We consider 8 crystals of two elements. Their minimum direct gap, mean nearest-neighbour distance and density, given in the table, are results of optB86b-vdW calculations carried out in VASP. Unlike the other columns, the mean atomic mass is not calculated but obtained from the formula of each crystal.

```
crystal            minimum direct gap (eV)  mean nearest-neighbour distance (Å)  mean atomic mass (u)  density (g/cm³)
TlBr (CsCl type)                       1.8                                 3.43                   142             7.60
MoSe2 (R3m)                            1.5                                 2.54                    85             6.86
PbBr2 (Cmce)                           2.5                                 3.04                   122             5.70
BAs (zinc blende)                      3.2                                 2.08                    43             5.12
TiO2 (I4_1/amd)                        2.4                                 1.94                    27             3.85
SrS (rock salt)                        2.9                                 3.00                    60             3.67
MgO (rock salt)                        4.8                                 2.11                    20             3.56
Si2Ge (C2/m)                           1.1                                 2.38                    43             3.34
```

In most cases, the crystals whose mean atomic mass is higher are also those whose mean nearest-neighbour distance is larger. The tendency does not hold in every case. Compare MoSe2 and SrS: the former has the higher mean atomic mass (85 u against 60 u), but its mean nearest-neighbour distance is smaller (2.54 Å against 3.00 Å). The largest mean nearest-neighbour distance in the table belongs to TlBr (3.43 Å), the smallest to TiO2 (1.94 Å).